# Calculated band gaps of crystals of space group P-3m1

Calculations with AM05 in Quantum ESPRESSO supply the band gaps of the 10 crystals of space group P-3m1 gathered in the following table. All structures had first been relaxed with PBE. As for the mean atomic mass, it follows from the formula and involves no calculation.

| crystal | mean atomic mass (u) | band gap (eV) |
|---|---|---|
| W2MoO9 | 50.64 | 0.3 |
| Zr2NbN3 | 52.90 | 0.0 |
| BaSr2Zr3O9 | 48.68 | 3.2 |
| Y2O3 | 45.16 | 4.1 |
| Rb2HfF6 | 51.49 | 7.1 |
| Rb2PdC2 | 60.28 | 1.6 |
| Ba2SrZr3O9 | 52.00 | 3.1 |
| Rb2TiF6 | 36.98 | 4.9 |
| Ni2Bi3 | 148.87 | 0.0 |
| Rb2ZrF6 | 41.79 | 6.9 |

Where the mean atomic mass is higher, the band gap is usually smaller. One exception is Rb2HfF6: its mean atomic mass is higher than that of Y2O3 (51.49 u against 45.16 u), yet its band gap, 7.1 eV, is larger than that of Y2O3, 4.1 eV. In the series Rb2TiF6 4.9 eV, Rb2ZrF6 6.9 eV, Rb2HfF6 7.1 eV, the band gap increases steadily from one member to the next.